# Crystals of four elements: calculated mean nearest-neighbour distance and density

We have now completed MACE-MPA-0+D3(BJ) calculations in MACE for 13 crystals of four elements, and the table below gives the resulting mean nearest-neighbour distance and density for each of them.

\begin{tabular}{lrrr}
\hline
crystal & structure & mean nearest-neighbour distance (Å) & density (g/cm³) \\
\hline
Cu2ZnSnS4 & I-42m & 2.308 & 4.7 \\
Li3AgH8N4 & I-4 & 1.312 & 2.3 \\
HfTiSi2C4 & P3m1 & 1.938 & 5.6 \\
ScAl2Ga3N6 & P31m & 1.925 & 4.7 \\
Al2GaInO6 & Cm & 1.855 & 5.1 \\
LuYSc2O6 & I-42m & 2.094 & 6.1 \\
SbAs3Te4Se2 & Pm & 2.823 & 6.2 \\
H4CSN2 & Pmc2\_1 & 1.149 & 1.5 \\
Sr2BiAsO6 & I4/m & 2.066 & 6.7 \\
Y2TaNbO8 & C2 & 1.976 & 6.4 \\
BaBiBrO2 & I4mm & 2.564 & 6.7 \\
NaLiTa2O6 & Cmmm & 2.075 & 6.9 \\
WMoSe3S & Pm & 2.473 & 7.6 \\
\hline
\end{tabular}

Looking across the table, the mean nearest-neighbour distance and the density mostly move together, so that a larger mean nearest-neighbour distance usually comes with a higher density. This tendency does not hold everywhere. Cu2ZnSnS4 has a larger mean nearest-neighbour distance than Y2TaNbO8 (2.308 Å against 1.976 Å), yet its density of 4.7 g/cm³ is lower than the 6.4 g/cm³ of Y2TaNbO8. Among these crystals, SbAs3Te4Se2 has the largest mean nearest-neighbour distance, at 2.823 Å, while H4CSN2 has the smallest, at 1.149 Å.